**A comparison of films with (110) faces by work function, mean nearest-neighbour distance and surface energy**

My calculations with PBE in VASP 6.6.1 gave the work function, mean nearest-neighbour distance and surface energy of the 8 films with (110) faces shown in the table.

| crystal | crystal structure | film | work function (eV) | mean nearest-neighbour distance (Å) | surface energy (J/m²) |
|---|---|---|---|---|---|
| MgCuSn(110) | half-Heusler | 6.6 Å | 4.15 | 2.6672 | 0.853 |
| AlInPt(110) | half-Heusler | 4.4 Å | 4.03 | 2.5337 | 0.857 |
| Al6Co(110) | Immm | 11.3 Å | 4.22 | 2.6258 | 0.940 |
| ScInCu2(110) | Heusler | 4.5 Å | 4.07 | 2.7401 | 1.213 |
| Al2Pt(110) | antifluorite | 8.4 Å | 4.47 | 2.5203 | 1.304 |
| Zn2GaNi3(110) | P4/mmm | 5.9 Å | 4.60 | 2.4507 | 1.368 |
| Ti2RuRe(110) | Heusler | 8.8 Å | 4.58 | 2.6258 | 2.666 |
| WMo(110) | P4/mmm | 9.0 Å | 4.76 | 2.6732 | 3.037 |

When I compared the surface energy with the work function, a higher surface energy was most of the time linked to a larger work function. An example that breaks the pattern is AlInPt(110) compared with MgCuSn(110). Its surface energy (0.857 J/m²) is higher than that of MgCuSn(110) (0.853 J/m²), and still its work function (4.03 eV) is smaller than the 4.15 eV of MgCuSn(110). The work function ranges from 4.03 eV for AlInPt(110) to 4.76 eV for WMo(110).